**Calculated change in volume per atom and maximum atomic spin moment of aluminium-doped crystals**

Calculated with r2SCAN in the unnamed plane-wave code, the change in volume per atom and maximum atomic spin moment of 7 aluminium-doped crystals are collected in the table below.

| crystal | crystal structure | defect | change in volume (%) | max. spin moment of an atom (μB) |
|---|---|---|---|---|
| PbO2 | Pa-3 | Al-doped, cell of 48 atoms | -2.6 | 0.491 |
| Sr2RuSnO6 | I4/m | Al-doped, cell of 40 atoms | -2.9 | 1.305 |
| SiO2 | C2 | Al-doped, cell of 24 atoms | 2.5 | 0.159 |
| BaNi2As2O8 | R-3 | Al-doped, cell of 52 atoms | 0.2 | 1.618 |
| NiMoO4 | P2/c | Al-doped, cell of 24 atoms | -1.8 | 1.580 |
| Si5GeN8 | I-4 | Al-doped, cell of 56 atoms | 0.7 | 0.055 |
| Co | hcp | Al-doped, cell of 36 atoms | 1.0 | 1.847 |

In this set, knowing the maximum atomic spin moment of a crystal says little about its change in volume per atom. The largest change in volume per atom in the table belongs to Al-doped SiO2 (2.5 %), the smallest to Al-doped Sr2RuSnO6 (-2.9 %).